Worked example: density of states near the Fermi level, net spin moment per atom and degree of spin polarisation near the Fermi level of crystals that contain cobalt

For 9 crystals that contain cobalt, the density of states near the Fermi level, net spin moment per atom and degree of spin polarisation near the Fermi level are given in the following table. The values were obtained from calculations with PBE in GPAW with local orbitals. The mean atomic mass is not calculated in the same way as the other columns. It is obtained from the formula alone.

```
crystal    structure  DOS within 0.2 eV of the Fermi level (states/eV per atom)  net moment per atom (μB)  degree of spin polarisation (%)  mean atomic mass (u)
CoRu2Sn      Heusler                                                      1.572                       0.7                            33.21                  94.9
TaNbCo4        F-43m                                                      1.527                       0.2                            12.07                  84.9
Co3Rh          P-6m2                                                      1.033                       1.4                            41.66                  69.9
Co4SnP         P-6m2                                                      1.013                       0.2                            10.40                  64.2
TaCo4W         F-43m                                                      1.621                       0.2                            15.52                 100.1
CoCu         WC type                                                      0.972                       0.8                            66.17                  61.2
TaCo4Mo        F-43m                                                      1.762                       0.3                             9.46                  85.4
InCoAu2Sn       P3m1                                                      0.863                       0.3                            53.84                 137.3
CoGe       CsCl type                                                      0.598                       0.4                            34.26                  65.8
```

As a rule, crystals with a higher degree of spin polarisation near the Fermi level are seen to have a larger net spin moment per atom as well, although there are exceptions. The trend does not hold everywhere. Compared with TaCo4Mo, TaCo4W has a higher degree of spin polarisation near the Fermi level (15.52 % against 9.46 %), but its net spin moment per atom is smaller (0.2 μB against 0.3 μB). Another exception is seen when InCoAu2Sn is compared with CoRu2Sn. Although the degree of spin polarisation near the Fermi level of InCoAu2Sn is higher (53.84 % versus 33.21 %), the net spin moment per atom of InCoAu2Sn is smaller, with 0.3 μB against 0.7 μB. The lowest degree of spin polarisation near the Fermi level in this set, 9.46 %, belongs to TaCo4Mo, and the highest degree of spin polarisation near the Fermi level, 66.17 %, belongs to CoCu. If only the 3 crystals that contain tantalum are considered, a mean degree of spin polarisation near the Fermi level of 12.35 % is obtained, compared with 39.92 % for the remaining crystals.